### Table of defect formation energy and gap between filled and empty levels for point defects in crystals that contain silicon

Below are the defect formation energy and gap between filled and empty levels of 9 point defects in crystals that contain silicon. Each value was computed with PBE in Quantum ESPRESSO.

```
crystal     crystal structure                                                       defect  defect formation energy (eV)  gap between filled and empty levels (eV)
Si11Ge2Sn3                R3m  Sn-on-Ge antisite (next to 1 Si and 3 Sn), cell of 48 atoms                           0.6                                      0.00
Si3GeO8                  P2/m            Ge-on-Si antisite (site 2 of 2), cell of 72 atoms                           3.2                                      3.54
Si7Ge3                     Cm            Ge-on-Si antisite (site 4 of 7), cell of 30 atoms                           0.0                                      0.65
Si3Pb2C5                   C2                            Pb interstitial, cell of 31 atoms                           9.0                                      0.22
Si3N4                  P6_3/m                           N-on-Si antisite, cell of 28 atoms                           7.4                                      0.00
HfSiO4               I4_1/amd                                 Si vacancy, cell of 35 atoms                          14.8                                      0.00
Si13Ge3                    Cm                  Si vacancy (site 2 of 13), cell of 31 atoms                           3.0                                      0.00
Si5PbC6                  P3m1            Pb-on-Si antisite (site 5 of 5), cell of 36 atoms                           3.9                                      0.36
Zn2SiO4                 I-42d                                 Si vacancy, cell of 27 atoms                          14.0                                      0.35
```

Among the 3 crystals that contain oxygen, the gap between filled and empty levels averages 1.30 eV, and among the others it averages 0.21 eV. Here the defect formation energy and the gap between filled and empty levels do not vary together in any recognizable way.

The defects are neutral, and their energies refer to atoms exchanged with the pure elements.